Calculated density and mean nearest-neighbour distance: crystals of space group Amm2

This table gives calculated values of the density and mean nearest-neighbour distance for 13 crystals of space group Amm2. All values come from LDA calculations run in VASP.

```
crystal,density (g/cm³),mean nearest-neighbour distance (Å)
TaWMoAs3,11.802,2.544
ZrHfCo4SiGe3,9.178,2.350
PbZrO3,8.131,2.084
BaLaAuSi3,6.690,2.671
InSbTe3,6.512,2.837
SrLaAuSi3,6.412,2.645
In2TeS,6.065,2.728
Mg3Zn5O8,4.782,1.948
Si3Ge5,4.091,2.393
LiYS2O8,3.561,1.590
Cs4Ba3Na5,2.643,3.952
Al4P3N,2.589,2.132
BaMg14Ga,2.449,3.022
```

With 3.952 Å, the mean nearest-neighbour distance of Cs4Ba3Na5 is the largest in this table. The mean nearest-neighbour distance of LiYS2O8, 1.590 Å, is the smallest. If you sort the crystals by mean nearest-neighbour distance, the density column shows no clear pattern.